# Vanadium-doped crystals: gap between filled and empty levels, substitution energy, distance to the site's neighbours and change in volume per atom

The table below holds gap between filled and empty levels, substitution energy, distance to the site's neighbours and change in volume per atom for 7 vanadium-doped crystals. All values were calculated with PBEsol using GPAW.

| crystal | crystal structure | defect | gap between filled and empty levels (eV) | substitution energy (eV) | mean distance to neighbours (Å) | change in volume (%) |
|---|---|---|---|---|---|---|
| SiGeO4 | Cmmm | V-doped, cell of 24 atoms | 0.549 | 1.20 | 1.9068 | 2.8 |
| Si2GeN4 | P2_1/m | V-doped, cell of 28 atoms | 0.222 | 1.87 | 1.8455 | 1.9 |
| RbKTiCl6 | F-43m | V-doped, cell of 36 atoms | 0.000 | 2.43 | 2.3033 | −0.5 |
| TiSi2O6 | C2 | V-doped, cell of 36 atoms | 0.076 | 2.87 | 1.7795 | −0.9 |
| MoN2 | P6_3/mmc | V-doped, cell of 24 atoms | 0.000 | −0.33 | 2.0378 | −1.2 |
| CdCu2SnSe4 | I-42m | V-doped, cell of 32 atoms | 0.000 | 0.00 | 2.3670 | −2.0 |
| HfGeO4 | Pmn2_1 | V-doped, cell of 24 atoms | 0.043 | 3.58 | 1.9480 | −3.0 |

The 3 crystals that contain silicon average 0.282 eV in gap between filled and empty levels. The others average 0.011 eV. Crystals with a larger gap between filled and empty levels mostly have a smaller distance to the site's neighbours. V-doped SiGeO4 and V-doped TiSi2O6 go against the trend. Gap between filled and empty levels: 0.549 eV and 0.076 eV. Distance to the site's neighbours: 1.9068 Å and 1.7795 Å, so the distance to the site's neighbours of V-doped SiGeO4 is larger.

All defects are neutral, and defect energies are given for exchange of atoms with the pure elements.